Below are calculated values of the density, formation energy and lattice parameter a for 7 crystals of space group P4/mmm that contain nitrogen. The method throughout was AM05, run in Quantum ESPRESSO. Unlike the other columns, the mean atomic mass is not a computed quantity but follows from the formula.

```
crystal  density (g/cm³)  formation energy (eV/atom)  a (Å)  mean atomic mass (u)
ZrSiCN             5.502                     -0.4139  3.053                  36.3
ZrMoCN             8.054                     -0.7781  3.115                  53.3
ZrNbCN             7.648                     -1.1794  3.173                  52.5
ZrHfCN            10.219                     -1.4615  3.239                  73.9
YAlN2              4.992                     -1.0339  3.241                  36.0
YGaN2              6.221                     -0.6620  3.287                  46.7
YInN2              7.086                     -0.7173  3.373                  57.9
```

The largest lattice parameter a in the table belongs to YInN2 (3.373 Å), and the smallest to ZrSiCN (3.053 Å). In this table there is no clear relation between mean atomic mass and lattice parameter a. In the series YAlN2 3.241 Å, YGaN2 3.287 Å, YInN2 3.373 Å, only one element is swapped for the next one down its group, and the lattice parameter a increases at every step.